The table lists band gap, ionisation energy and electron affinity for 17 films with (11-20) faces, all computed with PBE+D3 in VASP 6.6.1. Geometries come from an earlier relaxation with PBEsol.

```
crystal	crystal structure	film	band gap (eV)	ionisation energy (eV)	electron affinity (eV)
Li3N(11-20)	P6/mmm	12.6 Å	0.7	3.62	2.87
GeSn(11-20)	P3m1	8.6 Å, H-capped	0.5	4.46	3.92
SiGe2Sn(11-20)	R3m	8.2 Å, H-capped	1.0	4.53	3.49
ZnSnTeC(11-20)	R3m	7.6 Å	0.5	4.78	4.31
GaInSbAs(11-20)	P3m1	8.6 Å	1.0	4.84	3.84
Ga2AsN(11-20)	R3m	7.1 Å	0.5	4.88	4.35
InAuTe2(11-20)	R3m	9.1 Å	0.8	4.99	4.22
Si2PbC3(11-20)	P3m1	6.6 Å	0.4	5.02	4.59
HgZnTe2(11-20)	R3m	8.9 Å	1.1	5.04	3.91
GaAlAs2(11-20)	R3m	10.1 Å	0.8	5.12	4.36
MgZnHgTe3(11-20)	P3m1	9.0 Å	1.5	5.26	3.80
ZnGeN2(11-20)	R3m	9.5 Å	0.3	5.31	5.01
AlBP2(11-20)	R3m	3.5 Å	1.6	5.67	4.08
Cd2HgSeS2(11-20)	P3m1	4.2 Å	1.8	5.67	3.92
AlN(11-20)	wurtzite	9.3 Å	3.0	5.84	2.86
Al2O3(11-20)	R3m	9.0 Å	3.4	6.68	3.32
CaSb2O6(11-20)	P-31m	10.5 Å	1.9	7.17	5.32
```

Where the ionisation energy is higher, the band gap is mostly larger as well. ZnGeN2(11-20) breaks the pattern relative to SiGe2Sn(11-20), with a higher ionisation energy (5.31 eV vs 4.53 eV) but a smaller band gap (0.3 eV vs 1.0 eV). Averaged over the 4 crystals that contain aluminium, the band gap is 2.2 eV, against 0.9 eV for the rest.